Screening results: minimum direct gaps for crystals of space group P-62m that contain oxygen

Using GPAW 26.7.0 with HSE06@PBE, we computed the minimum direct gaps for a set of 7 crystals of space group P-62m that contain oxygen, listed in the table that follows. All calculations start from structures relaxed earlier with PBEsol. The mean atomic mass in the table is not a calculated result but follows directly from each formula.

| crystal | minimum direct gap (eV) | mean atomic mass (u) |
|---|---|---|
| KO | 4.2 | 27.55 |
| LiO | 5.2 | 11.47 |
| Ba2H3NO6 | 4.5 | 32.31 |
| CaCd5O6 | 1.9 | 58.18 |
| RbO | 3.9 | 50.73 |
| CsO | 3.8 | 74.45 |
| NaO | 4.4 | 19.49 |

Among these crystals, LiO has the largest minimum direct gap, at 5.2 eV, while CaCd5O6 has the smallest minimum direct gap, at 1.9 eV. Crystals with a higher mean atomic mass mostly have a smaller minimum direct gap, though the trend is not strict. Compare Ba2H3NO6 with KO: the mean atomic mass is higher for Ba2H3NO6 (32.31 u against 27.55 u), while the minimum direct gap is larger (4.5 eV against 4.2 eV). Moving down a group changes the minimum direct gap in a steady downward way here: LiO 5.2 eV, NaO 4.4 eV, KO 4.2 eV, RbO 3.9 eV, CsO 3.8 eV.